## Table of band gap and effective hole mass for crystals that contain aluminium

Using VASP and r2SCAN+D3(BJ), the band gap and effective hole mass were calculated for 8 crystals that contain aluminium, as listed in the table below. The structures used here come from an earlier relaxation with PBE. The mean atomic mass needs no calculation, since the formula alone fixes it.

```
crystal,structure,mean atomic mass (u),band gap (eV),hole mass (mₑ)
AlGa3O6,R3,33,3.7,1.50
LaLuAl2O6,I-42m,46,4.4,1.14
ZnAl6SnN8,Pm,29,2.7,0.78
AlBiSe3,R3c,95,1.2,0.50
Al2TeC,R3m,48,0.4,0.28
Al4SbAsP2,R3m,46,0.6,0.28
Al4SbAs3,Cm,57,1.4,0.25
Al3InSb2P2,Pm,63,0.4,0.21
```

A larger effective hole mass tends to come with a larger band gap in this table. Al2TeC and Al4SbAs3 go against this: Al2TeC has an effective hole mass of 0.28 mₑ and Al4SbAs3 one of 0.25 mₑ, but the band gap is 0.4 eV for Al2TeC and 1.4 eV for Al4SbAs3, so that of Al2TeC is smaller. Not every crystal here has necessarily been made. Calculations like these cannot tell which ones can be, and some exist only on paper.